Crystals that contain tellurium: mean nearest-neighbour distance, median optical transition energy and density

All mean nearest-neighbour distance, median optical transition energy and density values in the following table come from r2SCAN calculations in VASP. The table covers 8 crystals that contain tellurium.

```json
[
  {"crystal": "Mn3TeO6 (R-3)", "mean nearest-neighbour distance (Å)": 1.983, "median optical transition energy (eV)": 8.364, "density (g/cm³)": 5.3},
  {"crystal": "AlGaTeS2 (Imm2)", "mean nearest-neighbour distance (Å)": 2.344, "median optical transition energy (eV)": 5.945, "density (g/cm³)": 3.7},
  {"crystal": "AlGaTeSeS (Cc)", "mean nearest-neighbour distance (Å)": 2.376, "median optical transition energy (eV)": 5.758, "density (g/cm³)": 4.1},
  {"crystal": "CuTeCN (P6_3mc)", "mean nearest-neighbour distance (Å)": 1.570, "median optical transition energy (eV)": 4.865, "density (g/cm³)": 3.9},
  {"crystal": "CdCu2SiTe4 (I-4)", "mean nearest-neighbour distance (Å)": 2.600, "median optical transition energy (eV)": 3.539, "density (g/cm³)": 5.7},
  {"crystal": "CdCu2SiTe4 (Aem2)", "mean nearest-neighbour distance (Å)": 2.595, "median optical transition energy (eV)": 3.425, "density (g/cm³)": 5.7},
  {"crystal": "Cu2HgGeTeS3 (Cm)", "mean nearest-neighbour distance (Å)": 2.353, "median optical transition energy (eV)": 3.161, "density (g/cm³)": 5.9},
  {"crystal": "PbTe (NiAs type)", "mean nearest-neighbour distance (Å)": 3.288, "median optical transition energy (eV)": 2.667, "density (g/cm³)": 7.8}
]
```

No crystal in the table has a median optical transition energy above that of Mn3TeO6 (8.364 eV) or below that of PbTe (2.667 eV). As a rule, where the median optical transition energy is higher, the density is lower. Compare Mn3TeO6 with CuTeCN: with median optical transition energy values of 8.364 eV and 4.865 eV, the median optical transition energy of Mn3TeO6 is higher. Its density, however, is higher, at 5.3 g/cm³ against 3.9 g/cm³. Averaged over the 4 crystals that contain copper, the median optical transition energy is 3.748 eV, against 5.684 eV for the rest.